Band gaps calculated for crystals of space group R-3m that contain nitrogen

For 16 crystals of space group R-3m that contain nitrogen we calculated the band gaps with AM05, using SIESTA. The results are collected in the table below. The geometries were taken from earlier relaxations performed with PBEsol. It should be borne in mind that the mean atomic mass is determined by the formula and not by the calculations.

\begin{tabular}{lrr}
\hline
crystal & band gap (eV) & mean atomic mass (u) \\
\hline
Al4InN5 & 2.8 & 29.3 \\
SiGe5N8 & 2.1 & 35.9 \\
Al3In2N5 & 1.8 & 38.1 \\
Ba10Br4N5Cl & 1.2 & 89.9 \\
ScAl2GaN4 & 1.2 & 28.1 \\
ScGaIn2N4 & 1.2 & 50.0 \\
Hf5SiN8 & 0.9 & 73.8 \\
Sc3In2N5 & 0.6 & 43.5 \\
Y2ScGaN4 & 0.5 & 43.6 \\
Ga4InN5 & 0.4 & 46.4 \\
Ga3In2N5 & 0.3 & 50.9 \\
Zr3HfN4 & 0.0 & 63.5 \\
Zr6NbN7 & 0.0 & 52.7 \\
Hf2NO & 0.0 & 96.7 \\
Hf8BN3O4 & 0.0 & 96.5 \\
Hf8B3NO4 & 0.0 & 96.1 \\
\hline
\end{tabular}

A higher mean atomic mass is, on the whole, accompanied by a smaller band gap. Ba10Br4N5Cl and Ga4InN5 depart from this pattern: with 89.9 u against 46.4 u, Ba10Br4N5Cl has the higher mean atomic mass, yet its band gap of 1.2 eV is larger than the 0.4 eV found for Ga4InN5.

Another departure from the tendency concerns ScGaIn2N4 and Sc3In2N5, with mean atomic mass values of 50.0 u and 43.5 u and band gap values of 1.2 eV and 0.6 eV, respectively, so that the higher mean atomic mass is here accompanied by the larger band gap. The mean band gap is 1.9 eV for the 3 crystals that contain aluminium and 0.6 eV for those that do not. As is typical for AM05, the calculated band gaps tend to fall below the measured values. The calculations say nothing about the synthesisability of these crystals, some of which have been proposed only on paper.